Below are density of states near the Fermi level, surface energy and work function for 18 films with (101) faces. All numbers come from our own PBE calculations in GPAW.

\begin{tabular}{lrrrrr}
\hline
crystal & crystal structure & film & DOS within 0.2 eV of the Fermi level (states/eV per atom) & surface energy (J/m²) & work function (eV) \\
\hline
PdPt(101) & P4/mmm & 11.4 Å & 2.0 & 1.4 & 5.4 \\
WSi2(101) & I4/mmm & 12.0 Å & 0.4 & 2.1 & 5.0 \\
Co2B(101) & I4/mcm & 4.8 Å & 1.3 & 2.7 & 4.7 \\
Al2Cu(101) & I4/mcm & 9.5 Å & 0.4 & 1.1 & 4.5 \\
SrRh2Ge2(101) & I4/mmm & 3.9 Å & 0.8 & 1.2 & 4.4 \\
TiSb2(101) & I4/mcm & 6.6 Å & 0.7 & 0.9 & 4.4 \\
SrNi2As2(101) & I4/mmm & 7.7 Å & 0.6 & 0.7 & 4.3 \\
LaCo2Ge2(101) & I4/mmm & 3.8 Å & 0.5 & 1.3 & 4.2 \\
KNi2S2(101) & I4/mmm & 7.3 Å & 0.9 & 0.3 & 4.2 \\
Ta2Co(101) & I4/mcm & 3.9 Å & 1.3 & 2.8 & 4.1 \\
Sn(101) & I4\_1/amd & 22.7 Å & 0.5 & 0.4 & 4.1 \\
W2B(101) & I4/mcm & 3.6 Å & 0.7 & 3.2 & 4.0 \\
AlIn(101) & P4/mmm & 7.7 Å & 0.4 & 0.4 & 3.9 \\
Hf2Ga(101) & I4/mcm & 4.2 Å & 1.3 & 1.8 & 3.9 \\
HfNbO4(101) & P4/mmm & 11.6 Å & 0.8 & 0.8 & 3.8 \\
HfWO4(101) & P4/mmm & 8.7 Å & 0.6 & 0.9 & 3.8 \\
Zr2Ni(101) & I4/mcm & 6.1 Å & 1.3 & 1.7 & 3.6 \\
NbNiSi(101) & P4\_2/mmc & 6.6 Å & 1.1 & 1.6 & 3.5 \\
\hline
\end{tabular}

We find no clear link between the density of states near the Fermi level and the work function for these crystals.